## Computed distance to the site's neighbours and change in volume per atom of point defects in crystals that contain titanium

For 8 point defects in crystals that contain titanium, the distance to the site's neighbours and change in volume per atom given below were calculated with PET-OMat-S using UPET 0.3.1.

| crystal | crystal structure | defect | mean distance to neighbours (Å) | change in volume (%) |
|---|---|---|---|---|
| TiAu4 | I4/m | Nb-doped, cell of 30 atoms | 2.90 | 0.55 |
| CaTi2S4 | P2/m | 25% Pb | 2.77 | 7.79 |
| TiSi2 | Fddd | 25% Ga | 2.71 | 4.05 |
| Ti2NbN3 | Pmmm | 16.7% C | 2.14 | 0.99 |
| TiNb2Mo2N5 | P3m1 | 25% V | 2.12 | -1.37 |
| ZrTiO4 | P2_1 | V-doped, cell of 24 atoms | 2.06 | -0.55 |
| Sr2TiO4 | I4/mmm | Fe-doped, cell of 35 atoms | 1.99 | -0.53 |
| ZrTiH2 | Pmmm | Mn-doped, cell of 32 atoms | 1.81 | -0.94 |

- The distance to the site's neighbours ranges from 1.81 Å for Mn-doped ZrTiH2 to 2.90 Å for Nb-doped TiAu4.
- Comparing any two crystals, the one with the larger distance to the site's neighbours usually has the larger change in volume per atom too.
- Nb-doped TiAu4 and TiSi2 with 25% Ga go against this tendency: Nb-doped TiAu4 has the larger distance to the site's neighbours (2.90 Å against 2.71 Å), yet its change in volume per atom, 0.55 %, is smaller than that of TiSi2 with 25% Ga, 4.05 %.
- Another exception is TiNb2Mo2N5 with 25% V compared with Fe-doped Sr2TiO4. Although TiNb2Mo2N5 with 25% V has the larger distance to the site's neighbours, 2.12 Å against 1.99 Å for Fe-doped Sr2TiO4, it has a smaller change in volume per atom: -1.37 % against -0.53 %.